Calculated band gap, ionisation energy and electron affinity of films with (010) faces that contain oxygen

Using SIESTA at the PBEsol level, we obtain the band gap, ionisation energy and electron affinity for 16 films with (010) faces that contain oxygen. The table below summarizes them. Before these calculations, we relax the crystal structures with PBE.

| crystal | crystal structure | film | band gap (eV) | ionisation energy (eV) | electron affinity (eV) |
|---|---|---|---|---|---|
| TiSiO4(010) | Cmmm | 12.7 Å | 1.056 | 7.636 | 6.58 |
| In2O3(010) | Pbcn | 5.6 Å | 0.552 | 6.194 | 5.64 |
| ZrHfO4(010) | Pc | 5.1 Å | 3.300 | 7.067 | 3.77 |
| Sr2ZnWO6(010) | P2_1/c | 11.4 Å | 2.028 | 5.425 | 3.40 |
| Li2ZrO3(010) | C2/c | 13.6 Å | 2.789 | 5.328 | 2.54 |
| Sc2TaNbO8(010) | Cmmm | 10.4 Å | 1.841 | 6.978 | 5.14 |
| YTaO4(010) | P2/c | 16.6 Å | 3.981 | 7.397 | 3.42 |
| Ba2LaTaO6(010) | C2/m | 6.1 Å | 2.608 | 4.238 | 1.63 |
| Mg3CdO4(010) | C2/m | 6.2 Å | 0.929 | 4.484 | 3.55 |
| TaNbO5(010) | Cm | 5.8 Å | 2.332 | 6.072 | 3.74 |
| HfSnO4(010) | Cmmm | 10.4 Å | 1.018 | 6.878 | 5.86 |
| Ta2O5(010) | Pmmn | 13.1 Å | 0.858 | 5.511 | 4.65 |
| TiO2(010) | Pbca | 13.9 Å | 2.195 | 7.568 | 5.37 |
| ZrTiO4(010) | P2_12_12 | 5.1 Å | 2.871 | 6.587 | 3.72 |
| GeSnO4(010) | P2_1/c | 7.0 Å | 1.501 | 7.909 | 6.41 |
| SiGeO4(010) | P2_1/c | 4.4 Å | 2.961 | 8.610 | 5.65 |

For the ionisation energy, SiGeO4(010) marks the upper end of the table at 8.610 eV, and Ba2LaTaO6(010) marks the lower end at 4.238 eV. On the whole, the ionisation energy grows with the electron affinity, although the trend admits exceptions. In2O3(010) and YTaO4(010) depart from the trend. With an electron affinity of 5.64 eV, In2O3(010) exceeds YTaO4(010) (3.42 eV), yet the ionisation energy of In2O3(010), 6.194 eV, is lower than that of YTaO4(010), 7.397 eV. In2O3(010) and SiGeO4(010) have nearly the same electron affinity, 5.64 eV and 5.65 eV, yet their ionisation energy differs clearly: 6.194 eV against 8.610 eV.